8 crystals of space group C2/c were calculated with PBE+D3(BJ) in VASP. The table gives their density, volume per atom and band gap.

\begin{tabular}{lrrr}
\hline
crystal & density (g/cm³) & volume per atom (Å³) & band gap (eV) \\
\hline
MgSiO3 & 3.08 & 10.8 & 4.692 \\
Li2TeO3 & 4.05 & 12.9 & 3.303 \\
Nb2O5 & 5.21 & 12.1 & 2.625 \\
SI2O6 & 4.27 & 16.5 & 1.850 \\
HfTiS4 & 4.95 & 19.8 & 0.174 \\
ZrTaSe4 & 7.25 & 22.4 & 0.000 \\
Sb2Te3 & 6.99 & 29.8 & 0.000 \\
PtSnSe4 & 7.64 & 22.8 & 0.000 \\
\hline
\end{tabular}

The band gap and the volume per atom tend to move in opposite directions across the table. Li2TeO3 and Nb2O5 go against this: Li2TeO3 has the larger band gap (3.303 eV against 2.625 eV), yet its volume per atom is larger, 12.9 Å³ against 12.1 Å³.